# Table of densities of states near the Fermi level for crystals that contain platinum

None of the values in this table are measured. The densities of states near the Fermi level of these 8 crystals that contain platinum come from LDA calculations carried out in Elk 10.4.9. Before these calculations, the structures had been relaxed with PBE, which is not the method used for the values here. The mean atomic mass in the table is not a calculated result. It follows directly from the chemical formula.

| crystal | structure | DOS within 0.2 eV of the Fermi level (states/eV per atom) | mean atomic mass (u) |
|---|---|---|---|
| PtW3 | P2/m | 0.77 | 186.65 |
| PtRuSiGe | P4mm | 0.41 | 99.22 |
| Cu5Pt3 | P2/m | 0.57 | 112.87 |
| Al2Pt | antifluorite | 0.40 | 83.01 |
| Ga2Pt | antifluorite | 0.44 | 111.51 |
| Cu5Pt | R-3m | 0.44 | 85.47 |
| PtSi | P2_13 | 0.24 | 111.58 |
| LiPt3 | Cu3Au type | 0.62 | 148.05 |

If we sort the table by density of states near the Fermi level, PtW3 comes out on top with 0.77 states/eV per atom and PtSi at the bottom with 0.24 states/eV per atom. On the whole, density of states near the Fermi level and mean atomic mass move in the same direction here. Crystals with a higher density of states near the Fermi level mostly show a higher mean atomic mass. Cu5Pt and PtSi run against this: Cu5Pt has the higher density of states near the Fermi level (0.44 states/eV per atom against 0.24 states/eV per atom), yet its mean atomic mass is lower (85.47 u against 111.58 u).